The following table gives calculated density and volume per atom for 12 crystals that contain indium. The calculations used PET-OMAD-S and were carried out with UPET. The column of mean atomic mass is computed from composition, not from the calculations.

```
crystal	density (g/cm³)	mean atomic mass (u)	volume per atom (Å³)
Al3Ga3InP7 (Cm)	3.5	44.4	20.945
InGe2Sb3Te4Se4 (Cm)	6.2	103.7	27.977
Al3Ga2InP6 (Cm)	3.4	43.4	21.116
AlInSe2 (I4/mcm)	5.2	74.9	23.931
YAlInN3 (Imm2)	6.4	45.5	11.801
In5Bi2AsP2 (Cm)	6.2	112.9	30.335
ScInCu2O4 (C2/m)	5.5	43.9	13.134
In4SbAs2P (Pm)	5.4	95.2	29.019
InCuAgPd (P3m1)	10.1	98.2	16.162
Al2In2SbAs2P (Amm2)	4.6	73.3	26.203
In2Ag3BiO6 (C2/m)	7.6	71.5	15.694
AlGaIn2Se6 (P-6m2)	5.5	80.0	24.315
```

In5Bi2AsP2 shows the largest volume per atom in the set, 30.335 Å³, while YAlInN3 shows the smallest, 11.801 Å³. Across the table, the mean atomic mass mostly rises with the volume per atom, though not in every case. One case that departs from this is Al2In2SbAs2P, whose volume per atom of 26.203 Å³ exceeds the 16.162 Å³ of InCuAgPd, while its mean atomic mass of 73.3 u is lower than the 98.2 u of InCuAgPd.

The data set includes crystals that exist only on paper. Whether each of them can be made is not something these calculations reveal.